## The lattice parameter a, elastic constant C44, Debye temperature and elastic constant C11 of selected crystals of the CsCl type, as calculated

This data set lists the lattice parameter a, elastic constant C44, Debye temperature and elastic constant C11 of 12 crystals of the CsCl type, all calculated with r2SCAN in GPAW 26.7.0.

| crystal | a (Å) | C44 (GPa) | elastic Debye temperature (K) | C11 (GPa) |
|---|---|---|---|---|
| InPd | 3.2684 | 55 | 232.52 | 155.2 |
| LuZn | 3.4574 | 63 | 263.82 | 115.0 |
| ScAg | 3.4170 | 47 | 292.54 | 120.6 |
| LiPt | 2.9400 | 72 | 273.25 | 157.7 |
| CsBr | 4.3266 | 8 | 141.54 | 30.6 |
| ZrRu | 3.2599 | 68 | 394.90 | 360.1 |
| CsAu | 4.2848 | 10 | 104.60 | 22.2 |
| MgAg | 3.3077 | 55 | 286.30 | 88.5 |
| YCd | 3.7319 | 48 | 250.63 | 85.8 |
| YAg | 3.6259 | 34 | 245.44 | 107.3 |
| RbAu | 4.1003 | 11 | 118.14 | 25.5 |
| ScCu | 3.2411 | 50 | 368.97 | 140.5 |

Looking at the Debye temperature and the lattice parameter a side by side, one tends to fall as the other rises: a higher Debye temperature mostly comes with a smaller lattice parameter a. An example that runs the other way is LuZn, whose Debye temperature of 263.82 K is higher than the 232.52 K of InPd, while its lattice parameter a, 3.4574 Å, is larger than the 3.2684 Å found for InPd. The Debye temperature is highest for ZrRu, with 394.90 K, and lowest for CsAu, with 104.60 K.